Here we collect 15 crystals of three elements. For each, the density and transverse speed of sound were calculated with PET-OMAD-S, using UPET 0.3.1.

| crystal | structure | density (g/cm³) | transverse speed of sound (km/s) |
|---|---|---|---|
| PdMoGe | P-62m | 10.256 | 2.7 |
| Zn3Te2S | I-4m2 | 5.380 | 2.2 |
| Zn4Te3Se | R3m | 5.649 | 2.1 |
| In6AsP5 | Cm | 4.915 | 2.5 |
| InAgS2 | I-42d | 4.984 | 1.8 |
| Hf3NbN4 | C2/m | 12.709 | 3.5 |
| Ge2SnPb2 | R3m | 7.004 | 1.3 |
| AlB5N6 | P31m | 3.488 | 8.8 |
| SiGe7Sn4 | P3m1 | 5.332 | 2.3 |
| Si10GeSn | Cm | 3.081 | 3.8 |
| Cu2AgSn | Pmn2_1 | 9.604 | 1.8 |
| SrPdGe3 | I4mm | 6.775 | 2.0 |
| Nb4Se3S | P-6m2 | 7.948 | 2.9 |
| ZnHg3Se4 | P-43m | 7.550 | 1.5 |
| W2MoO9 | P-3m1 | 6.123 | 4.4 |

If we compare the density with the transverse speed of sound, no consistent pattern appears for these crystals. The density ranges from 3.081 g/cm³ for Si10GeSn up to 12.709 g/cm³ for Hf3NbN4.